Crystals of four elements: extinction coefficient at 193 nm, reflectance at 589 nm, band gap and extinction coefficient at 589 nm

The table lists the extinction coefficient at 193 nm, reflectance at 589 nm, band gap and extinction coefficient at 589 nm of 10 crystals of four elements, all calculated with mBJ in VASP. The geometries were taken from an earlier relaxation with HSE06, a method different from the one used here.

\begin{tabular}{lrrrr}
\hline
crystal & extinction coefficient at 193 nm & reflectance at 589 nm (\%) & band gap (eV) & extinction coefficient at 589 nm \\
\hline
Mg3ZnSe2S2 (Cmm2) & 1.157 & 12.2 & 3.842 & 0.000 \\
Mg3ZnSe2S2 (Pm) & 1.175 & 12.3 & 3.724 & 0.000 \\
Rb2KNb3O9 (P3m1) & 0.880 & 14.2 & 3.465 & 0.000 \\
Mg2InAgS4 (I-42m) & 0.792 & 13.4 & 2.831 & 0.000 \\
MgBeGe2P4 (I-4) & 2.551 & 27.7 & 1.959 & 0.007 \\
Mg3BeGe4P8 (C2) & 2.454 & 27.0 & 1.831 & 0.012 \\
Ti2SnPbO6 (I4mm) & 1.374 & 17.6 & 1.739 & 0.000 \\
MgBe3Ge4P8 (C2) & 2.730 & 27.6 & 1.732 & 0.004 \\
CdCu2SiTe4 (I-42m) & 1.981 & 29.6 & 0.957 & 0.874 \\
CdCu2SiTe4 (Ama2) & 2.130 & 28.6 & 0.761 & 0.698 \\
\hline
\end{tabular}

The highest extinction coefficient at 193 nm belongs to MgBe3Ge4P8 (2.730) and the lowest to Mg2InAgS4 (0.792). Crystals with a higher extinction coefficient at 193 nm tend to have a higher reflectance at 589 nm as well. MgBe3Ge4P8 and CdCu2SiTe4 (I-42m) provide a counterexample. The extinction coefficient at 193 nm of MgBe3Ge4P8 is higher (2.730 against 1.981), but the reflectance at 589 nm of MgBe3Ge4P8 is lower (27.6 % against 29.6 %). The 3 crystals that contain germanium have a mean extinction coefficient at 193 nm of 2.578, against 1.356 for the others.